Cohesive energy and band gap in crystals that contain fluorine

The table lists the cohesive energy and band gap of 10 crystals that contain fluorine, calculated with LDA in the unnamed plane-wave code. Unlike the other columns, the mean atomic mass is obtained directly from the formula and not from the calculations.

```
crystal         structure  mean atomic mass (u)  cohesive energy (eV/atom)  band gap (eV)
ScOF               P2_1/c                    27                        7.6           4.55
BaScO2F            P4/mmm                    47                        7.0           3.13
TiOF2            P4_2/mmc                    25                        6.8           2.04
BaF2                 Pnma                    58                        6.0           7.04
SiF4                I-43m                    21                        5.8           7.68
CsCdF3   cubic perovskite                    60                        4.1           3.21
RbCdF3   cubic perovskite                    51                        4.1           2.96
HgF2             fluorite                    80                        3.0           0.69
Hg3S2F2             I2_13                   101                        2.9           1.96
HgF                I4/mmm                   110                        2.6           1.31
```

The cohesive energy tends to fall as the mean atomic mass rises across the table. BaScO2F and SiF4 are one exception. BaScO2F has the higher mean atomic mass of the two, 47 u compared with 21 u, while its cohesive energy, 7.0 eV/atom, is higher than that of SiF4, 5.8 eV/atom. The highest and lowest values of the cohesive energy are those of ScOF (7.6 eV/atom) and HgF (2.6 eV/atom).